**Elastic constant C12, Fermi velocity and longitudinal speed of sound computed for a set of crystals that contain manganese**

We ran PBE calculations in the unnamed code on 9 crystals that contain manganese and collected their elastic constant C12, Fermi velocity and longitudinal speed of sound in the table below.

```
crystal	structure	C12 (GPa)	mean Fermi velocity (×10⁵ m/s)	longitudinal speed of sound (km/s)
MnS	rock salt	25	5.378	4.911
MnCo2Si	Heusler	173	5.070	7.000
Ti2MnFe	P4/mmm	107	3.903	6.684
TiMn2Mo	Heusler	121	3.465	6.843
MnCo	CsCl type	147	3.254	6.454
TiMnCo2	Heusler	138	2.986	6.163
HfMn	WC type	89	2.748	3.549
MnAlNiSi	F-43m	151	2.606	7.071
Mn2CoSi	F-43m	179	1.374	6.906
```

- The elastic constant C12 ranges from 25 GPa for MnS up to 179 GPa for Mn2CoSi.
- On the whole, the elastic constant C12 goes up as the longitudinal speed of sound goes up. Expect some exceptions.
- For Ti2MnFe and TiMnCo2 the rule breaks down. The longitudinal speed of sound is 6.684 km/s for Ti2MnFe and 6.163 km/s for TiMnCo2, while the elastic constant C12 is 107 GPa for Ti2MnFe and 138 GPa for TiMnCo2, so the elastic constant C12 of Ti2MnFe is lower.